### Maximum zone-centre phonon frequency without LO shift, density and volume per atom of crystals that contain nitrogen

The values in this table were calculated, not taken from elsewhere: maximum zone-centre phonon frequency without LO shift, density and volume per atom for 8 crystals that contain nitrogen, from rev-vdW-DF2 runs in CP2K.

```
crystal  structure  max. phonon at Γ, no LO shift (cm⁻¹)  density (g/cm³)  volume per atom (Å³)
B2AsN        P-4m2                                 836.1            4.742                   9.7
TaN        WC type                                 548.6           15.061                  10.7
YAl2N3        Immm                                 646.3            4.743                  10.8
HfN      rock salt                                 501.3           13.939                  11.5
YGa2N3        Immm                                 580.5            6.455                  11.6
YGaN2         R-3m                                 572.7            6.351                  12.2
YSc2N3      I4/mmm                                 578.0            4.858                  12.6
InN       wurtzite                                 560.1            6.615                  16.2
```

There was a general tendency for a higher density to go with a lower maximum zone-centre phonon frequency without LO shift. This did not hold for TaN compared with HfN. With a higher density of 15.061 g/cm³ against 13.939 g/cm³, TaN still had a higher maximum zone-centre phonon frequency without LO shift, 548.6 cm⁻¹ against 501.3 cm⁻¹. Similar density did not mean similar maximum zone-centre phonon frequency without LO shift here: B2AsN and YAl2N3 had 4.742 g/cm³ and 4.743 g/cm³, but 836.1 cm⁻¹ and 646.3 cm⁻¹.